**Table of density and lattice parameter a: crystals with the rock-salt structure**

Below are calculated values of the density and lattice parameter a for 9 crystals with the rock-salt structure. The method throughout was PBE, run in VASP 6.6.1. No calculation was needed for the mean atomic mass, which is fixed by the formula.

| crystal | density (g/cm³) | mean atomic mass (u) | a (Å) |
|---|---|---|---|
| PC | 3.98 | 21.5 | 4.155 |
| MnAs | 6.24 | 64.9 | 5.154 |
| InP | 5.69 | 72.9 | 5.544 |
| SbS | 5.21 | 76.9 | 5.808 |
| LaP | 5.09 | 84.9 | 6.052 |
| NaLu | 5.17 | 99.0 | 6.335 |
| PbS | 7.34 | 119.6 | 6.005 |
| HfBr | 9.93 | 129.2 | 5.564 |
| BaTl | 5.94 | 170.9 | 7.256 |

For lattice parameter a, the extremes are BaTl at 7.256 Å and PC at 4.155 Å, the former being the largest and the latter the smallest in the set. Mean atomic mass and lattice parameter a broadly go together here: a higher mean atomic mass usually comes with a larger lattice parameter a. It does not hold for HfBr against LaP: mean atomic mass 129.2 u against 84.9 u, but lattice parameter a 5.564 Å against 6.052 Å, so the lattice parameter a of HfBr is smaller. Mean lattice parameter a: 5.250 Å for the 3 crystals that contain phosphorus, 6.020 Å for all the others.